Below are calculated change in volume per atom, distance to the site's neighbours and maximum gap near the Fermi level for 8 germanium-doped crystals. The calculations used r2SCAN and ran in the unnamed plane-wave code.

```
crystal    crystal structure                                                               defect  change in volume (%)  mean distance to neighbours (Å)  max. gap near the Fermi level (eV)
La3Au3Bi4              I-43d                                           Ge-doped, cell of 40 atoms                 -0.79                            2.660                                0.52
GaInAsP                 C222  Ge-doped, −2.4% biaxial strain in the (110) plane, cell of 32 atoms                  0.66                            2.460                                0.53
InP              zinc blende                                           Ge-doped, cell of 54 atoms                 -0.25                            2.432                                0.71
CuPN2                  I-42d                                           Ge-doped, cell of 32 atoms                  6.00                            2.166                                0.89
AlGa7As8                  Pm                                           Ge-doped, cell of 32 atoms                  0.11                            2.421                                1.03
In2O3                    R3m                                           Ge-doped, cell of 35 atoms                 -1.77                            1.860                                1.11
GaAlAs2               Pmn2_1                                           Ge-doped, cell of 32 atoms                  0.26                            2.435                                1.53
AlGaIn2O6              P-6m2                                           Ge-doped, cell of 40 atoms                 -0.87                            1.961                                2.25
```

The maximum gap near the Fermi level ranges from 0.52 eV for Ge-doped La3Au3Bi4 up to 2.25 eV for Ge-doped AlGaIn2O6. There is a clear trend. A larger distance to the site's neighbours tends to come with a smaller maximum gap near the Fermi level. A few crystals may break it. Not every crystal fits. Ge-doped GaAlAs2 has a larger distance to the site's neighbours than Ge-doped CuPN2, 2.435 Å against 2.166 Å. Yet its maximum gap near the Fermi level is larger, 1.53 eV against 0.89 eV. Ge-doped GaInAsP and Ge-doped GaAlAs2 have nearly the same distance to the site's neighbours, 2.460 Å and 2.435 Å. Their maximum gap near the Fermi level differs clearly, though: 0.53 eV against 1.53 eV. 3 crystals in the table contain aluminium. Their mean maximum gap near the Fermi level is 1.60 eV. For the rest, it is 0.75 eV.